### Results for crystals that contain gold: maximum zone-centre phonon frequency without LO shift, formation energy and volume per atom

Calculations with PET-MAD-S 1.6+D3(BJ) in UPET gave the maximum zone-centre phonon frequency without LO shift, formation energy and volume per atom of 11 crystals that contain gold. These values are collected in the table. Mean atomic mass depends only on the formula. It is not a result of the calculations.

```
crystal	max. phonon at Γ, no LO shift (cm⁻¹)	mean atomic mass (u)	formation energy (eV/atom)	volume per atom (Å³)
AuC2N3 (Cmcm)	2373	43.84	0.372	13.6
AlAuF4 (Cmmm)	671	49.99	-2.613	13.6
InAuF4 (Cmmm)	528	64.63	-1.896	16.6
AuBiF4 (Cmmm)	430	80.32	-1.672	18.9
GaInAu2S4 (I-42m)	341	88.34	-0.450	22.2
ScAuCl4 (C2/m)	322	63.95	-1.621	24.9
LiAuIBr (P3m1)	314	102.68	-0.833	28.7
AuBiCl4 (Cmmm)	286	91.29	-0.764	28.8
AuBiCl4 (C2/m)	254	91.29	-0.757	27.7
ScAuI4 (C2/m)	234	124.92	-1.106	34.0
AuBiBr4 (Cmmm)	184	120.93	-0.646	33.1
```

Where the maximum zone-centre phonon frequency without LO shift is higher, the volume per atom is mostly smaller. Check LiAuIBr and AuBiCl4 (C2/m) for yourself. LiAuIBr has the higher maximum zone-centre phonon frequency without LO shift (314 cm⁻¹, against 254 cm⁻¹ for AuBiCl4 (C2/m)), yet its volume per atom (28.7 Å³) is larger than that of AuBiCl4 (C2/m) (27.7 Å³). Going down a group changes one element in AuBiF4 430 cm⁻¹, AuBiCl4 (Cmmm) 286 cm⁻¹, AuBiBr4 184 cm⁻¹. The maximum zone-centre phonon frequency without LO shift decreases at each step.